### Crystals of four elements, with computed effective hole mass and minimum direct gap

Listed below are the effective hole mass and minimum direct gap of 8 crystals of four elements. None of the values is taken from experiment: each was calculated with PBEsol, with Quantum ESPRESSO used for the runs. It should be kept in mind that such calculations cannot establish whether every crystal listed can be made. Some are known only on paper.

\begin{tabular}{lrrr}
\hline
crystal & structure & hole mass (mₑ) & minimum direct gap (eV) \\
\hline
Li2TaNbO6 & P4/m & 1.7 & 2.4 \\
Sc3AlGa2N6 & Cm & 0.8 & 2.7 \\
CsRbGe2I6 & Pm & 0.7 & 2.3 \\
ScGa2In3N6 & C2/m & 0.6 & 1.6 \\
TlPbBrCl2 & Pmma & 0.4 & 2.0 \\
AlGa3SbP3 & Pmm2 & 0.2 & 0.7 \\
Al2In4AsP5 & Pmm2 & 0.2 & 1.0 \\
Al2Ga4As3P3 & Pm & 0.2 & 1.2 \\
\hline
\end{tabular}

The table may be divided into the 3 crystals that contain phosphorus and the others. The mean effective hole mass is 0.2 mₑ in the first group and 0.8 mₑ in the second. As a rule, though not without exceptions, the minimum direct gap is larger for those crystals whose effective hole mass is larger. An exception to this is found in Li2TaNbO6 and Sc3AlGa2N6. The effective hole mass of Li2TaNbO6 is larger (1.7 mₑ against 0.8 mₑ), yet its minimum direct gap is smaller, at 2.4 eV compared with 2.7 eV.